The outward shift of the neighbours and maximum shift of a host atom of 14 germanium vacancies, calculated at the PBE level with the unnamed plane-wave code, are listed in the table.

```
crystal      crystal structure                                                                                           defect  mean outward shift of neighbours (Å)  max. shift of a host atom (Å)
HfGeO4                    Cmmm                                                                     Ge vacancy, cell of 47 atoms                                   0.3                           0.42
Ge3SnTe2Se2                 Pm                                                       Ge vacancy (site 1 of 3), cell of 31 atoms                                   0.2                           0.23
SiGe3O8                   P2/m                                                       Ge vacancy (site 2 of 2), cell of 47 atoms                                   0.1                           0.09
Si2Ge3Sn                    Cm                                                       Ge vacancy (site 4 of 4), cell of 35 atoms                                   0.0                           0.13
NiPtSiGe                    Pm                                                       Ge vacancy (8-fold site), cell of 31 atoms                                  -0.1                           0.21
SiGe5Sn6                    Cm                                                       Ge vacancy (site 4 of 5), cell of 23 atoms                                  -0.2                           0.58
Si3Ge2                    Imm2                                                       Ge vacancy (site 4 of 4), cell of 29 atoms                                  -0.2                           0.33
SiGe6Sn5                  P31m                                                       Ge vacancy (site 1 of 3), cell of 35 atoms                                  -0.2                           0.39
SiGe                      P2_1                                                       Ge vacancy (site 5 of 8), cell of 31 atoms                                  -0.2                           0.39
SiGe6                     R-3m                                                       Ge vacancy (site 6 of 6), cell of 55 atoms                                  -0.3                           0.32
SiGe4Sn3                    Cm  Ge vacancy (next to 3 Ge and 1 Si), −0.5% biaxial strain in the (11-20) plane, cell of 31 atoms                                  -0.3                           0.67
Si2Ge13Sn                 P3m1                                                      Ge vacancy (site 8 of 13), cell of 63 atoms                                  -0.4                           0.51
Si5Ge3SnC3                  Cm                                                       Ge vacancy (site 2 of 3), cell of 23 atoms                                  -0.5                           1.94
Ge4Se7S                     C2                                                      Ge vacancy (next to 4 Se), cell of 35 atoms                                  -0.6                           1.04
```

The upper end of the maximum shift of a host atom range is occupied by the Ge vacancy in Si5Ge3SnC3 (1.94 Å) and the lower end by the Ge vacancy in SiGe3O8 (0.09 Å). In most cases, the outward shift of the neighbours is smaller where the maximum shift of a host atom is larger. One counterexample is found in the Ge vacancy in HfGeO4, whose maximum shift of a host atom is larger than that of the Ge vacancy in NiPtSiGe (0.42 Å against 0.21 Å) while its outward shift of the neighbours is larger (0.3 Å against -0.1 Å).